**A comparison of surface energy and mean nearest-neighbour distance across films with (10-10) faces**

The table below lists the surface energy and mean nearest-neighbour distance of 9 films with (10-10) faces, all calculated with MACE-MPA-0 in MACE 0.3.16.

```
crystal          crystal structure    film  surface energy (J/m²)  mean nearest-neighbour distance (Å)
ReB2(10-10)               P6_3/mmc  10.0 Å                  2.602                                 1.93
MgZn5O6(10-10)                P31m  14.8 Å                  0.930                                 1.97
Pt2B(10-10)               P6_3/mmc   5.1 Å                  0.996                                 2.07
Co2NiSi6(10-10)              P-3m1   6.6 Å                  1.623                                 2.28
VPtSi(10-10)              P6_3/mmc   7.3 Å                  1.581                                 2.39
CoCu(10-10)                  P-3m1   6.5 Å                  1.782                                 2.45
FePd(10-10)                   R-3m   6.3 Å                  1.583                                 2.55
Ru(10-10)                      hcp  14.0 Å                  2.875                                 2.65
ZnTe(10-10)                 P6_422  13.5 Å                  0.208                                 2.67
```

At one end of the range stands Ru(10-10), with a surface energy of 2.875 J/m², and at the other ZnTe(10-10), with 0.208 J/m². There is no evident connection here between the mean nearest-neighbour distance and the surface energy. A similar mean nearest-neighbour distance does not guarantee a similar surface energy. For Ru(10-10) and ZnTe(10-10), the mean nearest-neighbour distances are 2.65 Å and 2.67 Å, while the surface energies are 2.875 J/m² and 0.208 J/m².